Crystals that contain titanium and their calculated density of states near the Fermi level and Fermi velocity

Using rSCAN in VASP 6.6.1, we obtain the density of states near the Fermi level and Fermi velocity of 19 crystals that contain titanium. The table below lists the results. We use crystal structures that were relaxed beforehand with PBE. We take the mean atomic mass directly from the formula rather than from the calculations.

```
crystal   structure  DOS within 0.2 eV of the Fermi level (states/eV per atom)  mean atomic mass (u)  mean Fermi velocity (×10⁵ m/s)
TiRu      CsCl type                                                       0.23                 74.47                           7.331
TiInCN       P4/mmm                                                       0.29                 47.18                           5.467
HfTiCN          R3m                                                       0.30                 63.09                           6.693
TiNbCN          R3m                                                       0.34                 41.70                           6.321
TiTaB2         R-3m                                                       0.34                 62.61                           7.129
TiNbCN       P4/mmm                                                       0.38                 41.70                           7.274
ZrTiN2         R-3m                                                       0.40                 41.78                           6.742
TiN       rock salt                                                       0.42                 30.94                           7.180
ZrTiN2       P4/mmm                                                       0.43                 41.78                           7.147
TiAlCoNi       P4mm                                                       0.45                 48.12                           4.165
TiWN2        P4/mmm                                                       0.55                 64.93                           6.294
TiMoN2        P-6m2                                                       0.58                 42.96                           2.521
TiNbSiC         R3m                                                       0.58                 45.22                           4.295
TiAlCoRh       P4mm                                                       0.62                 59.17                           2.782
TiAlCoAg       P4mm                                                       0.67                 60.41                           3.490
TiWSe2        P-3m1                                                       0.71                 97.41                           3.958
Zr2TiAl     Heusler                                                       0.71                 64.32                           3.137
TiMoSe2       P-3m1                                                       0.74                 75.44                           3.670
Ti2N           R-3m                                                       0.81                 36.58                           3.027
```

Crystals with a higher Fermi velocity tend to have a lower density of states near the Fermi level, though the relation is not strict. TiN and TiInCN go against this tendency: TiN has the higher Fermi velocity (7.180 ×10⁵ m/s against 5.467 ×10⁵ m/s), yet its density of states near the Fermi level is higher (0.42 states/eV per atom against 0.29 states/eV per atom).